# Outward shift of the neighbours, maximum shift of a host atom and defect formation energy of gallium vacancies in crystals that contain arsenic

The table below lists outward shift of the neighbours, maximum shift of a host atom and defect formation energy for 16 gallium vacancies in crystals that contain arsenic. All values were calculated with PET-OMat-S in UPET.

```
crystal      crystal structure                                                               defect  mean outward shift of neighbours (Å)  max. shift of a host atom (Å)  defect formation energy (eV)
GaInAsN                   P3m1                                         Ga vacancy, cell of 35 atoms                                 0.108                           0.45                           2.9
Al3GaAs2P2                  Pm                                         Ga vacancy, cell of 31 atoms                                −0.052                           0.07                           4.4
AlGa2As2P                I-4m2  Ga vacancy, +2% biaxial strain in the (001) plane, cell of 29 atoms                                −0.081                           0.15                           3.8
Ga3AsP2                  I-4m2                           Ga vacancy (next to 4 P), cell of 29 atoms                                −0.107                           0.11                           4.0
Al3Ga5As8                   Cm                           Ga vacancy (site 4 of 5), cell of 31 atoms                                −0.109                           0.30                           3.1
GaIn2As3                  P3m1                                         Ga vacancy, cell of 23 atoms                                −0.128                           0.44                           2.9
AlGa4Sb3As2                R3m                           Ga vacancy (site 1 of 4), cell of 29 atoms                                −0.146                           0.43                           2.5
Ga3In2As3P2                 Cm                  Ga vacancy (next to 2 As and 2 P), cell of 29 atoms                                −0.166                           0.20                           3.5
Ga5InAs4P2                P3m1                           Ga vacancy (site 2 of 5), cell of 35 atoms                                −0.166                           0.17                           3.3
Al2Ga5As7                  R3m                           Ga vacancy (site 4 of 5), cell of 41 atoms                                −0.177                           0.21                           3.1
Al2GaAs3                  P3m1                           Ga vacancy (site 1 of 2), cell of 35 atoms                                −0.178                           0.22                           3.2
AlGa2As3                  Imm2                                         Ga vacancy, cell of 29 atoms                                −0.191                           0.20                           3.3
Al2GaSbAs2                P3m1                                         Ga vacancy, cell of 23 atoms                                −0.204                           0.47                           2.8
Al2Ga2Sb3As                R3m                          Ga vacancy (next to 4 Sb), cell of 31 atoms                                −0.238                           0.40                           2.0
Al3Ga2Sb4As                R3m                          Ga vacancy (next to 4 Sb), cell of 29 atoms                                −0.279                           0.31                           2.1
Ga5InAs5P                 P3m1                           Ga vacancy (site 5 of 5), cell of 35 atoms                                −0.585                           2.18                           1.8
```

In this set, the defect formation energy spans 1.8 eV (the Ga vacancy in Ga5InAs5P) to 4.4 eV (the Ga vacancy in Al3GaAs2P2). As a general tendency, the defect formation energy is lower in crystals whose maximum shift of a host atom is larger.

For the Ga vacancy in GaInAsN and the Ga vacancy in Al3Ga2Sb4As the pattern is reversed: the Ga vacancy in GaInAsN leads in maximum shift of a host atom (0.45 Å against 0.31 Å), yet its defect formation energy is higher (2.9 eV against 2.1 eV). The 4 crystals that contain antimony have a mean defect formation energy of 2.4 eV, compared with 3.3 eV for the rest.

Energies are given for neutral defects, where atoms are exchanged with the pure elements.